## Mean nearest-neighbour distance, formation energy, density and effective electron mass for a set of crystals of space group Pmm2

The table below holds the mean nearest-neighbour distance, formation energy, density and effective electron mass for 9 crystals of space group Pmm2. All values are computed with PBE+D3(BJ) in VASP.

| crystal | mean nearest-neighbour distance (Å) | formation energy (eV/atom) | density (g/cm³) | electron mass (mₑ) |
|---|---|---|---|---|
| Al3InB4N8 | 1.5935 | −0.4283 | 3.3 | 0.56 |
| Al2Ga3B3N8 | 1.6250 | −0.5075 | 3.4 | 0.39 |
| CdHg3I8 | 2.8298 | −0.6294 | 6.0 | 0.20 |
| CdHg3I2Br6 | 2.6892 | −0.6981 | 5.7 | 0.23 |
| CdHgI2Br2 | 2.7199 | −0.7512 | 5.5 | 0.25 |
| Cd2Hg2I5Cl3 | 2.7018 | −0.7689 | 5.4 | 0.26 |
| MgCdI2Br2 | 2.6493 | −1.1755 | 4.3 | 0.33 |
| HfSiGe2O8 | 1.8447 | −2.1513 | 6.1 | 0.36 |
| HfTiGe2O8 | 1.8876 | −2.3390 | 6.2 | 0.39 |

I see a tendency for crystals with a higher formation energy to have a lower density, with some exceptions. This does not hold for CdHg3I8 and MgCdI2Br2: CdHg3I8 has the higher formation energy of the two, −0.6294 eV/atom against −1.1755 eV/atom, and still the higher density, 6.0 g/cm³ against 4.3 g/cm³.